A survey of electron affinity and minimum direct gap in films with (010) faces

The following table gathers calculated values of the electron affinity and minimum direct gap for 7 films with (010) faces. All of them come from PBE calculations carried out in CP2K. All structures were first relaxed with r2SCAN and then used as they were.

| crystal | crystal structure | film | electron affinity (eV) | minimum direct gap (eV) |
|---|---|---|---|---|
| Au2O3(010) | Fdd2 | 9.6 Å | 6.31 | 0.31 |
| YGaIn2N4(010) | Cm | 7.1 Å | 3.52 | 0.95 |
| ScInN2(010) | Pmmn | 9.2 Å | 2.71 | 1.82 |
| NbVO5(010) | Cm | 7.4 Å | 5.13 | 2.05 |
| PbSO3(010) | P2_1/m | 8.0 Å | 3.33 | 2.65 |
| La3LuO6(010) | Cm | 3.8 Å | 1.35 | 2.90 |
| BaCSNCl(010) | P2_1/m | 9.3 Å | 1.68 | 4.09 |

On the whole, the electron affinity is smaller in crystals whose minimum direct gap is larger, although not in every case. One exception is NbVO5(010): its minimum direct gap of 2.05 eV is larger than that of YGaIn2N4(010) (0.95 eV), but its electron affinity, 5.13 eV, is larger than the 3.52 eV of YGaIn2N4(010). In this set, no crystal exceeds BaCSNCl(010) in minimum direct gap (4.09 eV), and none falls below Au2O3(010) (0.31 eV).